Values of elastic constant C44 and bulk modulus for 10 crystals that contain gallium follow. They were calculated with LDA in CP2K 2026.2.

```
crystal    structure  C44 (GPa)  bulk modulus (GPa)
Ga4AsP3        I-42m       68.0                85.7
GaAlN2           R3m       51.4               159.5
Al2GaSb2P       P3m1       32.8                64.0
Al3GaH12        R-3m       29.7                34.8
GaCd2AgS4      I-42m       27.9                70.6
GaIn2Sb3        P3m1       22.4                48.8
GaIn3H12        R-3m       21.3                29.0
Ga3InTe4        P3m1        9.2                26.9
GaSe           P-6m2        9.2                31.5
GaBP2          P-6m2        7.8                58.0
```

The bulk modulus is highest for GaAlN2 (159.5 GPa) and lowest for Ga3InTe4 (26.9 GPa). In most cases a crystal with a higher bulk modulus also has a higher elastic constant C44. GaBP2 is an exception: its bulk modulus is higher than that of GaIn3H12 (58.0 GPa against 29.0 GPa), yet its elastic constant C44 is lower (7.8 GPa against 21.3 GPa). Mean bulk modulus: 34.9 GPa for the 3 crystals that contain indium, 72.0 GPa for the rest.